# Calculated electron affinity and minimum direct gap, films that contain scandium

This entry records the electron affinity and minimum direct gap of 8 films that contain scandium. The values came from HSE03 calculations run in VASP. Structures used here came from an earlier relaxation with PBEsol.

| crystal | crystal structure | film | electron affinity (eV) | minimum direct gap (eV) |
|---|---|---|---|---|
| Y2ScAlO6(11-20) | P-6m2 | 7.0 Å | 1.6 | 4.3 |
| YScInN3(010) | Imm2 | 9.4 Å | 2.1 | 2.3 |
| ScAlGaN3(110) | I4mm | 8.6 Å | 2.2 | 2.5 |
| Sc2O3(0001) | – | 7 Å, O at the surface | 3.0 | 6.5 |
| LiScS2(11-20) | P-6m2 | 17.4 Å | 3.4 | 2.0 |
| ScAlInN3(11-20) | P3m1 | 9.4 Å | 3.6 | 1.1 |
| YSc2N3(001) | – | 7 Å, Sc at the surface | 3.6 | 1.0 |
| ScAlTeC(11-20) | R3m | 15.2 Å | 3.8 | 1.0 |

A larger electron affinity tended to go with a smaller minimum direct gap in this table. Sc2O3(0001) and YScInN3(010) were one exception. Although Sc2O3(0001) had the larger electron affinity (3.0 eV, against 2.1 eV for YScInN3(010)), its minimum direct gap of 6.5 eV was larger than the 2.3 eV of YScInN3(010). The electron affinity ranged from 1.6 eV for Y2ScAlO6(11-20) up to 3.8 eV for ScAlTeC(11-20). For the 3 crystals that contain yttrium, the mean electron affinity came to 2.4 eV. For the remaining crystals it came to 3.2 eV.